This table brings together the outward shift of the neighbours and maximum shift of a host atom of 6 aluminium vacancies in crystals that contain nitrogen. The numbers come from calculations with PET-OMat-S+D3(BJ) in UPET 0.3.1.

```
crystal	crystal structure	defect	mean outward shift of neighbours (Å)	max. shift of a host atom (Å)
Al3GaIn2N6	Cm	Al vacancy (site 2 of 3), cell of 35 atoms	0.27	0.3
AlGa2N3	P3m1	Al vacancy (site 2 of 2), cell of 35 atoms	0.26	0.3
Al3GaP2N2	Pm	Al vacancy (site 3 of 3), cell of 31 atoms	0.41	0.4
InAlN2	P3m1	Al vacancy, cell of 35 atoms	0.29	0.4
GaAlN2	R-3m	Al vacancy, cell of 51 atoms	0.14	0.1
Al4GaInN6	Cm	Al vacancy (site 2 of 4), cell of 35 atoms	0.20	0.3
```

The Al vacancy in Al3GaP2N2 stands out with the largest outward shift of the neighbours in the table (0.41 Å), and the Al vacancy in GaAlN2 has the smallest outward shift of the neighbours (0.14 Å). Sorting the table by outward shift of the neighbours shows that the maximum shift of a host atom mostly increases along with it, in the sense that a larger outward shift of the neighbours tends to go with a larger maximum shift of a host atom.